Calculations with PET-OMAD-S in UPET 0.3.1 were carried out for 14 crystals of space group P3m1, and the resulting Poisson's ratio, longitudinal speed of sound and transverse speed of sound are collected in the table. The mean atomic mass in the table is not a result of the calculations but follows directly from the formula.

| crystal | Poisson's ratio | longitudinal speed of sound (km/s) | transverse speed of sound (km/s) | mean atomic mass (u) |
|---|---|---|---|---|
| Mg3CdTeS3 | 0.363 | 4.6 | 2.1 | 51.1 |
| ZrHfN2 | 0.239 | 6.4 | 3.7 | 74.4 |
| TaWMoAs3 | 0.279 | 5.2 | 2.9 | 114.3 |
| CaGeBH | 0.142 | 6.8 | 4.4 | 31.1 |
| HfSiGeC | 0.312 | 5.0 | 2.6 | 72.8 |
| ZrW2MoN4 | 0.230 | 7.1 | 4.2 | 76.4 |
| Zn2CdTe3 | 0.311 | 3.5 | 1.8 | 104.3 |
| HfSiC2 | 0.352 | 5.7 | 2.7 | 57.6 |
| InCuAu2Sn | 0.426 | 3.0 | 1.1 | 138.2 |
| InB2N3 | 0.282 | 8.1 | 4.5 | 29.7 |
| HfGeSnC | 0.317 | 4.3 | 2.2 | 95.5 |
| HfTiMoN3 | 0.364 | 6.0 | 2.8 | 60.7 |
| Zn2Hg2SeS3 | 0.346 | 3.7 | 1.8 | 88.4 |
| Hg3SeS2 | 0.383 | 3.1 | 1.3 | 124.1 |

Of all entries, InCuAu2Sn has the highest Poisson's ratio, at 0.426, while CaGeBH has the lowest Poisson's ratio, at 0.142. Where a crystal has a higher Poisson's ratio than another, its transverse speed of sound is in most cases lower. Exceptions exist, such as HfTiMoN3 compared with Zn2CdTe3. The Poisson's ratio of HfTiMoN3 (0.364) is higher than that of Zn2CdTe3 (0.311), but its transverse speed of sound (2.8 km/s) is higher than 1.8 km/s. Although the Poisson's ratio is nearly equal for TaWMoAs3 (0.279) and InB2N3 (0.282), their transverse speed of sound differs clearly: 2.9 km/s against 4.5 km/s.